Table of ionisation energy and band gap for a set of films with (0001) faces

We ran HSE06@PBE calculations in GPAW 26.7.0 for 9 films with (0001) faces. The table gives the resulting ionisation energy and band gap for each of them. Structural relaxation was done in a separate step with PBEsol, ahead of these calculations.

```
crystal      crystal structure              film  ionisation energy (eV)  band gap (eV)
Si(0001)              P6_3/mmc  12.6 Å, H-capped                    4.86           1.33
K3Sb(0001)            P6_3/mmc            21.4 Å                    2.72           0.98
C(0001)               P6_3/mmc   6.2 Å, H-capped                    4.13           3.37
Ga2O3(0001)               R-3c            11.2 Å                    8.21           4.55
Rb3Sb(0001)           P6_3/mmc            22.3 Å                    2.47           0.71
Y2O3(0001)                R-3c            12.5 Å                    4.63           3.67
Al2O3(0001)               R-3c            10.9 Å                    7.88           6.52
SiO2(0001)              P3_121             5.5 Å                    9.65           5.32
GeO2(0001)              P3_121             5.7 Å                    9.52           3.85
```

Sorting the table by ionisation energy shows that the band gap mostly increases along with it, in the sense that a higher ionisation energy tends to go with a larger band gap. An exception to this trend shows up with GeO2(0001) and Al2O3(0001). Although GeO2(0001) has the higher ionisation energy of the two (9.52 eV against 7.88 eV), its band gap is smaller, at 3.85 eV against 6.52 eV. For the 5 entries that contain oxygen, the mean band gap comes to 4.78 eV, while the remaining crystals average 1.60 eV. Al2O3(0001) stands out with the largest band gap in the table (6.52 eV), and Rb3Sb(0001) has the smallest band gap (0.71 eV).